### Calculated transverse speed of sound, maximum zone-centre phonon frequency without LO shift and minimum optical phonon frequency of crystals of four elements

For 19 crystals of four elements, the transverse speed of sound, maximum zone-centre phonon frequency without LO shift and minimum optical phonon frequency given here were obtained from PET-OMat-S calculations carried out with UPET 0.3.1. The mean atomic mass is fixed by the formula of each crystal and is therefore not a calculated quantity.

| crystal | structure | mean atomic mass (u) | transverse speed of sound (km/s) | max. phonon at Γ, no LO shift (cm⁻¹) | min. optical phonon at Γ (cm⁻¹) |
|---|---|---|---|---|---|
| FeCuAuPt | Pmm2 | 127.9 | 1.9 | 217.35 | 75 |
| MnNi2Pt3Ru2 | Cmmm | 120.0 | 2.6 | 223.71 | 74 |
| In4Sb2AsP | Pmm2 | 101.1 | 2.0 | 264.77 | 34 |
| Cs2Cu2IBr5 | Fmm2 | 91.9 | 1.1 | 274.62 | 20 |
| In2BSbAs2 | Imm2 | 85.3 | 2.4 | 563.12 | 52 |
| Hf2CoPd3Si4 | P-4m2 | 84.8 | 2.6 | 537.69 | 70 |
| Ni2Ir2Si3Ge | Pm | 82.3 | 2.7 | 407.33 | 96 |
| HfNb3Mo2C3 | P3m1 | 76.1 | 3.1 | 629.18 | 45 |
| ZnCu2GeSe4 | I-4 | 72.6 | 2.3 | 241.53 | 60 |
| AlGa3InAs5 | R3m | 72.6 | 2.7 | 352.45 | 36 |
| Co3PtSi3Ge | R3 | 66.1 | 2.7 | 378.64 | 91 |
| HfTiCN | P3m1 | 63.1 | 3.7 | 630.71 | 129 |
| Y2MgP2Br2 | R3m | 60.6 | 1.9 | 373.41 | 44 |
| Ba2LaVO6 | I4/m | 56.1 | 2.5 | 727.09 | 36 |
| Co2NiSiGe | P3m1 | 55.5 | 3.0 | 443.68 | 135 |
| CoNiSiGe | Pmn2_1 | 54.6 | 3.1 | 397.54 | 125 |
| Cs2ZrZn3F12 | R-3m | 43.4 | 2.2 | 568.07 | 28 |
| NaFeSb2O6 | R3 | 41.8 | 2.7 | 665.46 | 130 |
| VCuGe2O6 | R3 | 35.6 | 3.5 | 679.11 | 90 |

The minimum optical phonon frequency and the transverse speed of sound tend to rise together: where the minimum optical phonon frequency is higher, the transverse speed of sound is mostly higher too. The tendency does not hold for every pair. FeCuAuPt has the higher minimum optical phonon frequency (75 cm⁻¹ against 36 cm⁻¹ for AlGa3InAs5), yet its transverse speed of sound of 1.9 km/s is lower than that of AlGa3InAs5, at 2.7 km/s. Calculations of this kind do not show whether all of these crystals can actually be made, and some of them exist only on paper.